Calculated values of volume per atom and formation energy for crystals of space group R-3

The table below lists the volume per atom and formation energy of 8 crystals of space group R-3, which I calculated with SevenNet-l3i5 in SevenNet.

| crystal | volume per atom (Å³) | formation energy (eV/atom) |
|---|---|---|
| SnPbBi2O6 | 16.95 | -1.28 |
| ZnIn2SnO6 | 12.94 | -1.47 |
| ZnGeO3 | 10.34 | -1.55 |
| HfZnIn2O6 | 12.98 | -2.02 |
| Na2Sr6BiSbO12 | 15.46 | -2.24 |
| LuTiB2O6 | 10.45 | -2.87 |
| Sr2TaAlO6 | 12.15 | -3.07 |
| Ba2LaTaO6 | 16.60 | -3.10 |

I obtain the largest volume per atom for SnPbBi2O6, with 16.95 Å³, and the smallest for ZnGeO3, with 10.34 Å³. For these crystals, knowing the volume per atom says little about the formation energy. ZnGeO3 and LuTiB2O6 have nearly the same volume per atom (10.34 Å³ and 10.45 Å³), but clearly different formation energies (-1.55 eV/atom and -2.87 eV/atom). Separating the 3 crystals that contain zinc from the rest gives mean volumes per atom of 12.09 Å³ and 14.32 Å³, respectively.